The table gives calculated values of the surface energy and density of states near the Fermi level for 9 films with (001) faces. The calculations were done in GPAW with PBEsol.

| crystal | crystal structure | film | surface energy (J/m²) | DOS within 0.2 eV of the Fermi level (states/eV per atom) |
|---|---|---|---|---|
| PtAs2(001) | C2/m | 22.1 Å | 0.838 | 0.39 |
| Mg2AgSn2(001) | I4_1/amd | 10.5 Å | 0.593 | 0.40 |
| NiPd2IrGe2(001) | P-4m2 | 19.1 Å | 1.417 | 0.46 |
| Ba2IrO4(001) | I4/mmm | 6.6 Å | 0.459 | 0.52 |
| PtPb4(001) | Ccce | 10.0 Å | 0.648 | 0.60 |
| Hf2Ti3N5(001) | Immm | 7.6 Å | 3.147 | 0.64 |
| NiW2(001) | I4/mmm | 8.3 Å | 3.555 | 1.06 |
| W(001) | bcc | 7.9 Å | 4.433 | 1.18 |
| Co2P(001) | Pnma | 9.8 Å | 2.334 | 1.24 |

Crystals with a higher density of states near the Fermi level mostly have a higher surface energy as well, although this is a tendency and not a strict rule. Ba2IrO4(001) and PtAs2(001) go against this tendency. Ba2IrO4(001) has the higher density of states near the Fermi level of the two (0.52 states/eV per atom against 0.39 states/eV per atom), but its surface energy (0.459 J/m²) is lower than that of PtAs2(001) (0.838 J/m²). The same kind of deviation appears for PtPb4(001) and NiPd2IrGe2(001). The density of states near the Fermi level of PtPb4(001) is higher (0.60 states/eV per atom against 0.46 states/eV per atom), while its surface energy, 0.648 J/m², is lower than the value of 1.417 J/m² for NiPd2IrGe2(001). Looking at the density of states near the Fermi level, the two ends of the range are Co2P(001) with 1.24 states/eV per atom and PtAs2(001) with 0.39 states/eV per atom.